**Calculated band gaps: crystals that contain oxygen**

The table below collects the band gaps for 6 crystals that contain oxygen, computed with SG4 in VASP 6.6.1. These calculations start from structures relaxed earlier with another method, namely r2SCAN+D3(BJ). One column doesn't come from the calculations at all. The mean atomic mass follows directly from each formula.

```
crystal,band gap (eV),mean atomic mass (u)
CO2 (Pbcn),6.829,14.67
HfMo2O8 (C2/m),3.069,45.31
ZrHfMo4O16 (C2/m),2.991,41.34
ZrMo2O8 (C2/m),2.934,37.37
H2C7O6 (P-1),1.797,12.14
H5C9SClO (P-1),1.272,11.57
```

If we look down the band gap column, CO2 has the largest band gap, 6.829 eV, while H5C9SClO has the smallest band gap, 1.272 eV. Broadly, crystals with a larger band gap also have a higher mean atomic mass, though not every pair follows this. Not every pair fits. With 6.829 eV, CO2 has a larger band gap than ZrHfMo4O16 (2.991 eV), and still its mean atomic mass of 14.67 u is lower than that of ZrHfMo4O16, 41.34 u.